Point defects in crystals that contain carbon: maximum atomic spin moment and change in volume per atom

For 6 point defects in crystals that contain carbon, maximum atomic spin moment and change in volume per atom were calculated with PBEsol, using VASP 6.6.1. The results are tabulated below.

```
crystal   crystal structure                                         defect  max. spin moment of an atom (μB)  change in volume (%)
TiCrCN                  R3m  25% W, +2% biaxial strain in the (0001) plane                               1.9                  0.68
TaNbC2               P4/mmm                     Cr-doped, cell of 32 atoms                               1.8                 −1.11
Al4CO4               Cmc2_1                      N-doped, cell of 36 atoms                               0.4                  0.54
Na2Sr2CS                P-6                     As-doped, cell of 36 atoms                               0.1                  1.37
Nb2Cr2CN               P4mm                     Al-doped, cell of 24 atoms                               0.0                  1.04
VCrSiC                  R3m                                       14.3% Ta                               0.0                  1.89
```

VCrSiC with 14.3% Ta has the largest change in volume per atom, 1.89 %. Cr-doped TaNbC2 has the smallest, −1.11 %. As a rule, the change in volume per atom is smaller in crystals whose maximum atomic spin moment is larger. TiCrCN with 25% W and Cr-doped TaNbC2 go against this tendency. TiCrCN with 25% W has the larger maximum atomic spin moment (1.9 μB against 1.8 μB), yet its change in volume per atom is larger: 0.68 % against −1.11 %.